The table lists the mean nearest-neighbour distance, formation energy, maximum zone-centre phonon frequency without LO shift and minimum optical phonon frequency of 11 crystals of space group Pmmm. All values were calculated with PET-OMat-S in UPET.

```
crystal      mean nearest-neighbour distance (Å)  formation energy (eV/atom)  max. phonon at Γ, no LO shift (cm⁻¹)  min. optical phonon at Γ (cm⁻¹)
HfNbGa4                                   2.6473                       -0.20                                   249                            38.04
Ta2Al3Ru3                                 2.6662                       -0.44                                   387                            29.01
HfVGa4                                    2.6218                       -0.13                                   250                            52.09
HfTaGa4                                   2.6480                       -0.13                                   242                            26.39
Al8Co3Ru5                                 2.5420                       -0.61                                   365                           100.35
TiNbAl2                                   2.8207                       -0.37                                   310                           101.09
Hg2Sn2TeSe3                               2.9450                       -0.21                                   120                           -46.07
Sc4AlInOs2                                2.8453                       -0.51                                   308                            61.66
NiRu3                                     2.5826                        0.13                                   225                           135.78
ScVH2                                     1.8442                       -0.21                                  1435                           166.21
FePd3                                     2.7035                       -0.09                                   205                            90.40
```

A higher formation energy usually means a lower maximum zone-centre phonon frequency without LO shift in this table. The link is a tendency, not an exact one. An exception appears with ScVH2 and Sc4AlInOs2. Of the two, ScVH2 has the higher formation energy: -0.21 eV/atom versus -0.51 eV/atom. Its maximum zone-centre phonon frequency without LO shift, however, is higher: 1435 cm⁻¹ versus 308 cm⁻¹. The series HfVGa4 -0.13 eV/atom, HfNbGa4 -0.20 eV/atom, HfTaGa4 -0.13 eV/atom replaces one element by the next one down its group. The formation energy shows no steady trend along it. The mean formation energy is -0.48 eV/atom for the 4 crystals that contain aluminium. It is -0.12 eV/atom for the others. The table lists negative phonon frequencies. By convention, a negative value here marks an imaginary frequency. The structure in this form is therefore not stable.